This table contains calculated values of volume per atom and minimum direct gap for 13 crystals that contain oxygen. All calculations were done in CP2K using PBE+D3(BJ).

```
crystal,volume per atom (Å³),minimum direct gap (eV)
MgO (Pm-3n),15.1,2.830
Li6BrClO2 (P4/mmm),11.5,4.936
Sr2TeO (R-3m),25.6,1.082
AlInO3 (P6_3/mmc),11.1,2.504
Li2CdGeO4 (C2/m),10.4,2.062
CdH2O2 (P-3m1),10.1,2.016
AlAsO4 (P3_221),13.4,3.905
Li2HIO (Pnma),18.3,4.435
GeO2 (I-4m2),17.0,3.570
SiGe3O8 (Immm),9.3,1.767
CsLuS2O8 (C2/m),18.3,5.593
LiAlH2CO5 (Imma),9.2,5.133
MgAlInO4 (R3m),11.3,2.754
```

No clear relation between the minimum direct gap and the volume per atom can be seen in this table. With 25.6 Å³, Sr2TeO has the largest volume per atom in the table, while LiAlH2CO5 has the smallest, 9.2 Å³.